The density, minimum direct gap and effective electron mass listed here for 12 crystals that contain magnesium are calculated values. We obtained them with optB88-vdW in CP2K 2026.2. The mean atomic mass is included for reference. It follows from the formula and involves no calculation of the crystal.

\begin{tabular}{lrrrr}
\hline
crystal & mean atomic mass (u) & density (g/cm³) & minimum direct gap (eV) & electron mass (mₑ) \\
\hline
MgGaInO4 (R3m) & 39 & 5.33 & 1.97 & 0.229 \\
MgZn3Te4 (P3m1) & 91 & 4.86 & 1.08 & 0.088 \\
MgPbS2 (R3m) & 74 & 4.26 & 1.66 & 0.553 \\
MgZnSe2 (R3m) & 62 & 4.04 & 1.39 & 0.119 \\
MgZnSe2 (P-4m2) & 62 & 4.04 & 1.57 & 0.129 \\
Mg5ZnO6 (Cmmm) & 24 & 4.01 & 3.64 & 0.318 \\
Mg3ZnSi4N8 (P1) & 23 & 3.49 & 4.12 & 0.352 \\
Mg5ZnO6 (P-6m2) & 24 & 3.37 & 2.69 & 0.336 \\
Mg4ZrN4 (P-43m) & 27 & 3.30 & 2.72 & 0.362 \\
NaLiMg2F6 (Amm2) & 19 & 2.97 & 6.83 & 0.568 \\
MgBrF (P6\_3/mmc) & 41 & 2.83 & 3.54 & 0.376 \\
Mg4As2Se (P-6m2) & 47 & 2.73 & 0.39 & 0.102 \\
\hline
\end{tabular}

Of the crystals listed, NaLiMg2F6 has the largest effective electron mass (0.568 mₑ) and MgZn3Te4 the smallest (0.088 mₑ). Across the table, a larger effective electron mass tends to go with a larger minimum direct gap.

Compare MgPbS2 with Mg5ZnO6 (Cmmm). Although MgPbS2 has the larger effective electron mass (0.553 mₑ, against 0.318 mₑ), its minimum direct gap of 1.66 eV is smaller than the 3.64 eV of Mg5ZnO6 (Cmmm). On average, the effective electron mass is 0.117 mₑ for the 3 crystals that contain selenium, and 0.354 mₑ for the rest.